**Calculated mean nearest-neighbour distance and density for a set of crystals that contain silicon**

Calculations with PBE in VASP provided the mean nearest-neighbour distance and density of the 10 crystals that contain silicon collected in the following table. Of the quantities listed, the mean atomic mass alone is taken from the formula and not from the calculations.

| crystal | mean nearest-neighbour distance (Å) | density (g/cm³) | mean atomic mass (u) |
|---|---|---|---|
| Na2Si2O5 (Ccc2) | 1.780 | 2.361 | 20 |
| Na2ZnSiO4 (Pc) | 1.857 | 3.240 | 25 |
| LuScSi2O7 (C2) | 1.735 | 4.794 | 35 |
| NbCr2Si6 (C222) | 2.480 | 5.216 | 41 |
| Si2Ge (P3m1) | 2.396 | 3.311 | 43 |
| Ti2NiPdSi2 (P2_1/m) | 2.426 | 6.234 | 53 |
| ZrHfCu2Si4 (P4mm) | 2.551 | 6.832 | 64 |
| Ta2VSi6 (Fmmm) | 2.626 | 7.550 | 65 |
| LaTaFe4Si4 (C2/m) | 2.366 | 7.543 | 66 |
| YRu2ReSi2 (Cmmm) | 2.562 | 9.000 | 89 |

Among the crystals in the table, YRu2ReSi2 has the highest density, at 9.000 g/cm³, and Na2Si2O5 has the lowest density, at 2.361 g/cm³. The density and the mean atomic mass vary largely in the same direction: a higher density usually coincides with a higher mean atomic mass. LuScSi2O7 and Si2Ge do not follow the tendency. The density is 4.794 g/cm³ for LuScSi2O7 and 3.311 g/cm³ for Si2Ge, so higher for LuScSi2O7, while the mean atomic mass of LuScSi2O7 (35 u) is lower than that of Si2Ge (43 u). The volume per atom of Si2Ge is 21.534 Å³, whereas that of LuScSi2O7 is 12.221 Å³. Because density is the mean atomic mass divided by this volume, the more spacious arrangement of Si2Ge makes it the less dense crystal even though its atoms are heavier. Among the crystals in the table, 3 contain oxygen. Their mean density is 3.465 g/cm³, compared with 6.527 g/cm³ for the remainder.

The volumes given by PBE are typically a little too large, and the resulting densities accordingly a little too low.